## Crystals of space group P2_1: minimum direct gaps

Listed here are 6 crystals of space group P2_1 together with their minimum direct gaps. The values come from LDA calculations run in Quantum ESPRESSO 7.5. The crystal structures had been relaxed with r2SCAN before these calculations. The mean atomic mass is not a result of the calculations. It follows directly from the formula.

| crystal | mean atomic mass (u) | minimum direct gap (eV) |
|---|---|---|
| ZrHfO4 | 56 | 3.724 |
| HfNbNO3 | 56 | 2.544 |
| WMoO6 | 47 | 1.412 |
| ZrTiO4 | 34 | 2.561 |
| ZrSiO4 | 31 | 2.325 |
| Na2PHO4 | 18 | 4.900 |

Across these entries, the mean atomic mass and the minimum direct gap vary without an evident pattern between them. The largest minimum direct gap in the table belongs to Na2PHO4, at 4.900 eV, and the smallest to WMoO6, at 1.412 eV.